For 8 films with (001) faces, the ionisation energy, electron affinity and band gap were computed with VASP using r2SCAN. The values are collected in the table below. Before these calculations, all structures were relaxed with PBE.

| crystal | crystal structure | film | ionisation energy (eV) | electron affinity (eV) | band gap (eV) |
|---|---|---|---|---|---|
| Ge5S2O8(001) | – | 9 Å, S at the surface | 7.24 | 5.35 | 1.89 |
| Al4GeO8(001) | C2/m | 7.6 Å | 6.92 | 4.68 | 2.24 |
| Si2Ge(001) | C2/c | 16.2 Å, H-capped | 4.56 | 3.73 | 0.83 |
| SnSe(001) | rock salt | 6.0 Å | 4.31 | 3.33 | 0.98 |
| LaNbO4(001) | I4_1/a | 14.7 Å | 7.21 | 2.88 | 4.32 |
| SnF2(001) | P4_12_12 | 10.6 Å | 5.85 | 2.30 | 3.55 |
| HfO2(001) | I4_1/amd | 5.3 Å | 6.12 | 1.81 | 4.31 |
| RbBH4(001) | F-43m | 17.4 Å | 6.86 | 0.49 | 6.36 |

A larger electron affinity generally goes along with a smaller band gap in this table. A comparison of Ge5S2O8(001) with Si2Ge(001) runs the other way. With 5.35 eV against 3.73 eV, the electron affinity of Ge5S2O8(001) is larger, while its band gap, 1.89 eV against 0.83 eV, is larger. Within this set, Ge5S2O8(001) shows the largest electron affinity and RbBH4(001) the smallest. Averaged over the 3 crystals that contain germanium, the electron affinity is 4.59 eV, whereas the others average 2.16 eV.